### Crystals that contain manganese and their calculated net spin moment per atom and Fermi velocity

Below are the net spin moment per atom and Fermi velocity of 8 crystals that contain manganese. They were calculated with PBE+SOC. The program was Elk 10.4.9. The structures used here were not relaxed with the same method. Their relaxation had been done with PBEsol. The mean atomic mass is fixed by the composition. It was not calculated.

```
crystal  structure  net moment per atom (μB)  mean Fermi velocity (×10⁵ m/s)  mean atomic mass (u)
MnAu     CsCl type                      2.00                           5.284                125.95
MnAlAu2    Heusler                      0.95                           7.214                118.97
MnAlCd2    Heusler                      0.89                           3.898                 76.69
MnNiSe2      P-3m1                      0.77                           3.384                 67.89
MnZn     CsCl type                      1.39                           3.096                 60.16
MnNi     CsCl type                      2.16                           2.942                 56.82
MnS      rock salt                      2.09                           5.705                 43.50
MnAl     CsCl type                      0.92                           2.586                 40.96
```

In this table, the mean atomic mass and the net spin moment per atom show no clear relation. The largest net spin moment per atom belongs to MnNi. The smallest net spin moment per atom belongs to MnNiSe2.